Below are the minimum direct gap and mean nearest-neighbour distance of 9 films that contain magnesium, all calculated in VASP 6.6.1 at the PBEsol level.

| crystal | crystal structure | film | minimum direct gap (eV) | mean nearest-neighbour distance (Å) |
|---|---|---|---|---|
| NaMgSb(101) | P4/nmm | 11.8 Å | 0.530 | 2.94 |
| MgZnHg3Te5(100) | Imm2 | 9.1 Å | 0.990 | 2.72 |
| MgSnAs2(110) | I-42d | 4.3 Å | 1.297 | 2.53 |
| MgSiAs2(11-20) | P3m1 | 4.0 Å | 1.488 | 2.34 |
| MgPbSeS(11-20) | P-6m2 | 7.9 Å | 1.623 | 2.64 |
| MgSnO2(010) | P2_1/m | 7.1 Å | 1.718 | 2.02 |
| Mg3TeSeS(11-20) | P3m1 | 8.5 Å | 2.309 | 2.50 |
| MgCdF4(100) | Cmmm | 13.9 Å | 3.073 | 2.03 |
| MgBeO2(11-20) | P3m1 | 7.5 Å | 3.475 | 1.68 |

The minimum direct gap is largest for MgBeO2(11-20), at 3.475 eV, and smallest for NaMgSb(101), at 0.530 eV. Where the minimum direct gap is larger, the mean nearest-neighbour distance tends to be smaller. Compare MgPbSeS(11-20) and MgSnAs2(110): the minimum direct gap is 1.623 eV against 1.297 eV, so larger for MgPbSeS(11-20), but the mean nearest-neighbour distance of MgPbSeS(11-20), 2.64 Å, is larger than the 2.53 Å of MgSnAs2(110).